Crystals that contain zirconium: mean nearest-neighbour distance and density

I calculated the mean nearest-neighbour distance and density of 13 crystals that contain zirconium with PET-OMat-S. The program used was UPET. The results are collected in the table. The calculations did not produce the mean atomic mass. It was worked out from the formula.

\begin{tabular}{lrrr}
\hline
crystal & mean atomic mass (u) & mean nearest-neighbour distance (Å) & density (g/cm³) \\
\hline
LiZr4CuSb6 (I-42m) & 97 & 2.9023 & 7.128 \\
Zr2Ag (I4/mmm) & 97 & 3.0389 & 7.471 \\
PbZrO3 (P4mm) & 69 & 2.1477 & 7.689 \\
ZrWMoN3 (Imm2) & 69 & 1.9953 & 9.974 \\
ZrHf2TiO8 (Cmmm) & 52 & 2.0357 & 7.035 \\
ZrHf2TiO8 (Pmm2) & 52 & 2.0251 & 7.803 \\
BaSrZr2O6 (Pmm2) & 50 & 2.2442 & 5.619 \\
Zr4Si5P3 (Pm) & 50 & 2.5610 & 4.882 \\
ZrTi2NbSi6Ge2 (C222) & 49 & 2.6030 & 5.315 \\
Sr2ZrSnO6 (I4/m) & 48 & 2.1948 & 5.716 \\
SrZrO3 (Pnma) & 45 & 2.1981 & 5.323 \\
ZrSiC2 (Pm) & 36 & 2.0034 & 4.941 \\
Zr2SiGeO8 (P-4m2) & 34 & 1.7360 & 2.285 \\
\hline
\end{tabular}

In most cases, a higher mean atomic mass goes with a higher density. The trend does not hold for LiZr4CuSb6 and ZrHf2TiO8 (Pmm2). LiZr4CuSb6 has a mean atomic mass of 97 u, while ZrHf2TiO8 (Pmm2) has 52 u. However, LiZr4CuSb6 has a density of 7.128 g/cm³, which is lower than the 7.803 g/cm³ of ZrHf2TiO8 (Pmm2).

The atoms of LiZr4CuSb6 are heavier, but LiZr4CuSb6 is still less dense than ZrHf2TiO8 (Pmm2). The reason is that its atoms take up more room. The volume per atom is 22.63 Å³ for LiZr4CuSb6 and 11.07 Å³ for ZrHf2TiO8 (Pmm2). Density is mean atomic mass divided by volume per atom, so the larger volume decides it. Of all crystals in the table, ZrWMoN3 has the highest density, at 9.974 g/cm³. Zr2SiGeO8 has the lowest density, at 2.285 g/cm³. The mean density differs between two groups. It is 4.356 g/cm³ for the 4 crystals that contain silicon. It is 7.084 g/cm³ for the others.